Films with (10-10) faces that contain selenium: mean nearest-neighbour distance and surface energy

This table gives mean nearest-neighbour distance and surface energy for 13 films with (10-10) faces that contain selenium. They were computed in UPET at the PET-OMat-S level.

```json
[
  {"crystal": "Sr4Se3S(10-10)", "crystal structure": "R-3m", "film": "5.0 Å", "mean nearest-neighbour distance (Å)": 2.93, "surface energy (J/m²)": 0.7},
  {"crystal": "NiSe(10-10)", "crystal structure": "NiAs type", "film": "9.5 Å", "mean nearest-neighbour distance (Å)": 2.46, "surface energy (J/m²)": 0.4},
  {"crystal": "TiSe(10-10)", "crystal structure": "NiAs type", "film": "5.8 Å", "mean nearest-neighbour distance (Å)": 2.57, "surface energy (J/m²)": 0.4},
  {"crystal": "MnCrSe2(10-10)", "crystal structure": "P-3m1", "film": "13.2 Å", "mean nearest-neighbour distance (Å)": 2.62, "surface energy (J/m²)": 0.4},
  {"crystal": "SnPb2Te2Se(10-10)", "crystal structure": "P-3m1", "film": "3.9 Å", "mean nearest-neighbour distance (Å)": 2.94, "surface energy (J/m²)": 0.4},
  {"crystal": "Zn2SeS(10-10)", "crystal structure": "P6_3mc", "film": "16.8 Å", "mean nearest-neighbour distance (Å)": 2.36, "surface energy (J/m²)": 0.4},
  {"crystal": "Pb6SeS5(10-10)", "crystal structure": "P-3m1", "film": "10.9 Å", "mean nearest-neighbour distance (Å)": 2.79, "surface energy (J/m²)": 0.4},
  {"crystal": "Pb4SeS3(10-10)", "crystal structure": "R-3m", "film": "3.6 Å", "mean nearest-neighbour distance (Å)": 2.69, "surface energy (J/m²)": 0.4},
  {"crystal": "Pb3Te2Se(10-10)", "crystal structure": "P-3m1", "film": "11.6 Å", "mean nearest-neighbour distance (Å)": 3.04, "surface energy (J/m²)": 0.3},
  {"crystal": "ZnSe(10-10)", "crystal structure": "wurtzite", "film": "10.4 Å", "mean nearest-neighbour distance (Å)": 2.43, "surface energy (J/m²)": 0.3},
  {"crystal": "CdSe(10-10)", "crystal structure": "wurtzite", "film": "11.4 Å", "mean nearest-neighbour distance (Å)": 2.63, "surface energy (J/m²)": 0.2},
  {"crystal": "CdPbSe2(10-10)", "crystal structure": "P6_3mc", "film": "3.7 Å", "mean nearest-neighbour distance (Å)": 2.69, "surface energy (J/m²)": 0.2},
  {"crystal": "CdPbSeS(10-10)", "crystal structure": "P6_3mc", "film": "10.7 Å", "mean nearest-neighbour distance (Å)": 2.68, "surface energy (J/m²)": 0.1}
]
```

The surface energy and the mean nearest-neighbour distance show no clear relation in this table. The mean nearest-neighbour distance is largest for Pb3Te2Se(10-10) (3.04 Å) and smallest for Zn2SeS(10-10) (2.36 Å).